We begin with a table of 11 crystals that contain zirconium, giving the elastic constant C33, longitudinal speed of sound, shear modulus and Debye temperature of each as calculated with PBEsol in the program VASP 6.6.1.

| crystal | structure | C33 (GPa) | longitudinal speed of sound (km/s) | shear modulus (GPa) | elastic Debye temperature (K) |
|---|---|---|---|---|---|
| ZrCdAu6Se6 | R3 | 39.2 | 1.8 | 8.3 | 109.9 |
| Zr2HfN3 | I4/mmm | 607.2 | 7.2 | 164.7 | 604.9 |
| Zr5Se4 | I4/m | 153.1 | 4.5 | 39.5 | 291.9 |
| ZrHfGe2O8 | P-4m2 | 260.1 | 6.5 | 57.7 | 446.3 |
| Ba2ZrPbO6 | P4/mmm | 272.4 | 5.8 | 82.0 | 446.8 |
| ZrTiSi | P-62m | 200.8 | 7.0 | 88.2 | 518.1 |
| SrZrO3 | P4/mbm | 362.4 | 7.2 | 94.8 | 573.9 |
| Zr3TiH8 | I4/mmm | 157.7 | 5.8 | 29.6 | 387.9 |
| ZrTaGe2 | P4/mmm | 355.7 | 4.9 | 60.2 | 319.6 |
| ZrMoCN | P4/mmm | 559.7 | 8.2 | 176.6 | 697.0 |
| ZrMoC2 | P-6m2 | 590.5 | 7.9 | 147.3 | 643.5 |

As a general tendency, where the elastic constant C33 is higher, the shear modulus is higher too. Compare ZrTaGe2 with ZrTiSi: ZrTaGe2 has the higher elastic constant C33, 355.7 GPa as against 200.8 GPa, and yet its shear modulus (60.2 GPa) is lower than that of ZrTiSi (88.2 GPa). Looking down the elastic constant C33 column, the values run from 39.2 GPa for ZrCdAu6Se6 up to 607.2 GPa for Zr2HfN3.